**Density, band gap and mean nearest-neighbour distance of crystals of space group P31m**

Table 1 lists the density, band gap and mean nearest-neighbour distance of 8 crystals of space group P31m, calculated at the LAK level with VASP 6.6.1.

| crystal | density (g/cm³) | band gap (eV) | mean nearest-neighbour distance (Å) |
|---|---|---|---|
| Li2Al3AgTe6 | 4.808 | 0.87 | 2.80 |
| Mg3Cd3Se5S | 4.167 | 2.14 | 2.58 |
| Mg3Cd3SeS5 | 3.563 | 2.54 | 2.50 |
| Al6P5N | 2.463 | 2.28 | 2.18 |
| Al2Ga3InN6 | 5.365 | 2.79 | 1.94 |
| Al3Ga2InN6 | 4.928 | 2.89 | 1.93 |
| AlGa2B3N6 | 4.518 | 4.68 | 1.66 |
| Al2GaB3N6 | 3.919 | 4.93 | 1.65 |

A larger mean nearest-neighbour distance mostly goes together with a smaller band gap. Exceptions do occur. Mg3Cd3SeS5 has a larger mean nearest-neighbour distance than Al6P5N (2.50 Å against 2.18 Å), yet its band gap is larger (2.54 eV against 2.28 eV). At 2.80 Å, the mean nearest-neighbour distance of Li2Al3AgTe6 is the largest in the table. That of Al2GaB3N6, 1.65 Å, is the smallest.